Calculated density, lattice parameter a and band gap are tabulated for 7 crystals of space group P3_121. Calculations were done with PBE in SIESTA.

| crystal | density (g/cm³) | a (Å) | band gap (eV) |
|---|---|---|---|
| HgSe | 9.773 | 4.07 | 0.000 |
| HgS | 9.185 | 3.90 | 0.000 |
| Ga2O3 | 4.435 | 5.27 | 1.491 |
| Al2O3 | 2.720 | 5.09 | 3.450 |
| SiO2 | 2.646 | 4.91 | 5.680 |
| B2O3 | 2.485 | 4.38 | 6.317 |
| TiO2 | 2.197 | 5.75 | 3.320 |

Where the density is higher, the band gap is usually smaller. Against this trend, the band gap of SiO2 (5.680 eV) is larger than that of TiO2 (3.320 eV), even though the density of SiO2 (2.646 g/cm³) is higher than that of TiO2 (2.197 g/cm³). A steady fall in band gap is seen as one element moves down its group: B2O3 6.317 eV, Al2O3 3.450 eV, Ga2O3 1.491 eV.